For 8 crystals that contain titanium, the table gives the density and elastic constant C12. These values come from calculations with PET-MAD-S 1.6, carried out in UPET 0.3.1. The mean atomic mass is not a calculated result. It follows directly from the formula.

```
crystal,density (g/cm³),C12 (GPa),mean atomic mass (u)
TiTa2W2C5 (I4/mmm),13.118,279.4,83.8
Ti3V2CN4 (R3m),5.619,156.6,31.4
HfTi2Nb2N5 (R-3m),8.393,134.5,53.0
TiWMoC2 (R3m),10.036,128.3,70.3
TiV2C3 (P-3m1),5.504,109.1,31.0
CaTiO3 (cubic perovskite),3.954,101.3,27.2
ZrTiCS (R3m),5.377,77.7,45.8
TiS2 (Fd-3m),3.163,35.5,37.3
```

As a rule, though not a strict one, the crystals with a higher density are also those with a higher elastic constant C12. One exception is TiWMoC2 compared with Ti3V2CN4. Although the density of TiWMoC2 is higher, at 10.036 g/cm³ against 5.619 g/cm³, its elastic constant C12 of 128.3 GPa is lower than the 156.6 GPa of Ti3V2CN4. The highest elastic constant C12 in the table belongs to TiTa2W2C5, at 279.4 GPa, and the lowest to TiS2, at 35.5 GPa.